Volume per atom, formation energy and density of crystals of space group I4mm

For 12 crystals of space group I4mm, the volume per atom, formation energy and density listed here come from calculations with rVV10, carried out in VASP.

| crystal | volume per atom (Å³) | formation energy (eV/atom) | density (g/cm³) |
|---|---|---|---|
| HfPtPbO4 | 14.75 | -1.624 | 10.371 |
| HfPdPbO4 | 14.31 | -1.738 | 9.219 |
| HfNiPbO4 | 13.11 | -2.001 | 9.199 |
| CdPtSb3 | 26.02 | 0.082 | 8.585 |
| CdAuSb3 | 27.71 | 0.117 | 8.086 |
| CdPdSb3 | 25.62 | 0.052 | 7.573 |
| MoSiGe | 14.80 | -0.155 | 7.356 |
| CdAgSb3 | 27.37 | 0.170 | 7.105 |
| CdNiSb3 | 25.56 | 0.232 | 6.971 |
| In4BiSb3 | 31.00 | 0.027 | 6.921 |
| Ga4BiSb3 | 27.43 | 0.035 | 6.455 |
| Al4BiSb3 | 28.72 | 0.027 | 4.930 |

The largest volume per atom in the table belongs to In4BiSb3, at 31.00 Å³, while HfNiPbO4 sits at the other end with 13.11 Å³. As a rule, crystals with a larger volume per atom here have a lower density, though the pattern is not without exceptions. Not every crystal follows suit. Although CdAuSb3 exceeds CdNiSb3 in volume per atom, with 27.71 Å³ against 25.56 Å³, its density of 8.086 g/cm³ is higher than that of CdNiSb3, which is 6.971 g/cm³. Density is mean atomic mass divided by volume per atom, so a roomier crystal can still be the denser one if its atoms are heavy enough. That is what happens with CdAuSb3: its atoms average 135 u, while those of CdNiSb3 average 107 u. The same kind of departure appears for CdPtSb3 and MoSiGe. Here CdPtSb3 is the crystal with the larger volume per atom, at 26.02 Å³ rather than 14.80 Å³, but its density, 8.585 g/cm³, is higher than the 7.356 g/cm³ of MoSiGe. At first sight it seems odd that CdPtSb3 is the denser of the two, since its atoms take up more room than those of MoSiGe. The explanation lies in their mass: the atoms of CdPtSb3 weigh 135 u on average, against 66 u for MoSiGe, and that is enough to outweigh the larger volume per atom.